**Maximum atomic spin moment and density of states near the Fermi level of crystals of two elements**

The table lists maximum atomic spin moment and density of states near the Fermi level for 11 crystals of two elements. All values were calculated with r2SCAN in VASP. The crystal structures were relaxed beforehand with PBE.

\begin{tabular}{lrrr}
\hline
crystal & structure & max. spin moment of an atom (μB) & DOS within 0.2 eV of the Fermi level (states/eV per atom) \\
\hline
Ni5Pd & P-6m2 & 0.820 & 1.32 \\
Ni3Pd & Cu3Au type & 0.863 & 1.31 \\
Ni2Pt & CdI2 type & 0.858 & 1.17 \\
Ni3Cu & Pmmm & 0.702 & 1.07 \\
CoRu7 & Pmmm & 1.841 & 1.06 \\
Ni2Rh & CdI2 type & 0.879 & 1.05 \\
CrPd3 & R-3m & 3.110 & 0.97 \\
Co3Pd & R-3m & 2.018 & 0.91 \\
Co3Pd & P-6m2 & 1.953 & 0.79 \\
MnO & P4\_2/mmc & 3.649 & 0.45 \\
Mg2Co & CdI2 type & 1.606 & 0.37 \\
\hline
\end{tabular}

As a rule, the entries with a higher density of states near the Fermi level are those with a smaller maximum atomic spin moment. The trend does not hold for CrPd3 and Mg2Co. Although the density of states near the Fermi level of CrPd3 is higher (0.97 states/eV per atom versus 0.37 states/eV per atom), its maximum atomic spin moment is larger (3.110 μB versus 1.606 μB).

The mean maximum atomic spin moment is 0.824 μB among the 5 crystals that contain nickel and 2.363 μB among the others. At the top of the range in maximum atomic spin moment stands MnO with 3.649 μB. At the bottom stands Ni3Cu with 0.702 μB.